Ionisation energy, band gap and electron affinity for a set of films that contain scandium

Here are calculated values for 8 films that contain scandium, covering ionisation energy, band gap and electron affinity, obtained with PBE0 using the unnamed code. These calculations start from structures that had already been relaxed with PBE.

| crystal | crystal structure | film | ionisation energy (eV) | band gap (eV) | electron affinity (eV) |
|---|---|---|---|---|---|
| YScInN3(100) | Imm2 | 10.0 Å | 4.6 | 1.45 | 3.1 |
| ScAl3Ga2N6(010) | C2/m | 8.9 Å | 5.9 | 2.01 | 3.9 |
| ScAl2InO6(010) | P2_1/c | 7.7 Å | 7.3 | 3.82 | 3.5 |
| Y2ScInN4(100) | I4/mmm | 9.5 Å | 4.3 | 1.98 | 2.3 |
| ScN(001) | rock salt | 20.3 Å | 4.5 | 1.59 | 2.9 |
| ScPO4(100) | I-4 | 8.6 Å | 8.3 | 4.96 | 3.3 |
| Sc2SeC(11-20) | R3m | 11.4 Å | 4.2 | 2.53 | 1.6 |
| YSc2N3(010) | C2/m | 9.9 Å | 3.7 | 2.26 | 1.4 |

Crystals with a higher ionisation energy tend to have a larger electron affinity as well, though the trend is not strict. One pair that goes against the trend is ScPO4(100) and ScAl3Ga2N6(010). The ionisation energy is 8.3 eV for ScPO4(100) and 5.9 eV for ScAl3Ga2N6(010), while the electron affinity is 3.3 eV and 3.9 eV, so the electron affinity of ScPO4(100) is smaller despite its higher ionisation energy.